Surface energy, electron affinity, minimum direct gap and ionisation energy for a set of films with (110) faces

Calculations with PBEsol, carried out in ABINIT, give the surface energy, electron affinity, minimum direct gap and ionisation energy of the 9 films with (110) faces listed below.

| crystal | crystal structure | film | surface energy (J/m²) | electron affinity (eV) | minimum direct gap (eV) | ionisation energy (eV) |
|---|---|---|---|---|---|---|
| RbBr(110) | rock salt | 14.5 Å | 0.21 | 1.7 | 3.788 | 5.5 |
| NaI(110) | rock salt | 6.8 Å | 0.24 | 2.4 | 2.981 | 5.4 |
| CaCl2(110) | fluorite | 9.4 Å | 0.27 | 1.7 | 4.607 | 6.3 |
| ZnTe(110) | zinc blende | 4.3 Å | 0.28 | 3.0 | 2.356 | 5.3 |
| NaBr(110) | rock salt | 6.3 Å | 0.31 | 2.3 | 3.459 | 5.8 |
| GaP(110) | zinc blende | 11.5 Å | 0.89 | 4.3 | 1.645 | 5.3 |
| ZrHfO4(110) | I4_1/a | 7.1 Å | 1.14 | 2.3 | 3.597 | 5.8 |
| LiSi2N3(110) | Cmc2_1 | 9.2 Å | 1.81 | 1.9 | 3.882 | 5.6 |
| BP(110) | zinc blende | 12.8 Å | 2.21 | 5.2 | 1.401 | 5.5 |

With 4.607 eV, CaCl2(110) shows the largest minimum direct gap of the set, whereas BP(110), at 1.401 eV, shows the smallest minimum direct gap. Where the electron affinity is larger, the minimum direct gap is mostly smaller. Against this trend, LiSi2N3(110) has a larger electron affinity than RbBr(110) (1.9 eV and 1.7 eV), but a minimum direct gap that is larger, 3.882 eV as opposed to 3.788 eV.